The values in the table below are the elastic constant C12, formation energy and birefringence of 6 crystals of three elements, calculated with PBEsol using VASP 6.6.1.

```
crystal          structure  C12 (GPa)  formation energy (eV/atom)  birefringence, extraordinary less ordinary index
Sc3BiO6                 R3     142.83                     -3.0163                                             -0.07
LaAlO3    cubic perovskite     131.55                     -3.4493                                              0.00
SrSb2O6              P-31m     106.84                     -2.0183                                             -0.18
SrCrO4            I4_1/amd      16.99                     -2.4655                                              0.13
Na3SbSe4             I-43m      15.32                     -0.7043                                              0.00
BeSeO4                 I-4     -11.45                     -1.3877                                              0.03
```

The elastic constant C12 tends to move opposite to the formation energy, in the sense that crystals whose formation energy is higher mostly have a lower elastic constant C12. Sc3BiO6 and LaAlO3 go against the trend. With a formation energy of -3.0163 eV/atom, Sc3BiO6 lies above LaAlO3 at -3.4493 eV/atom, while its elastic constant C12 is higher, at 142.83 GPa against 131.55 GPa. Na3SbSe4 comes out with the highest formation energy in the table (-0.7043 eV/atom), and LaAlO3 with the lowest formation energy (-3.4493 eV/atom).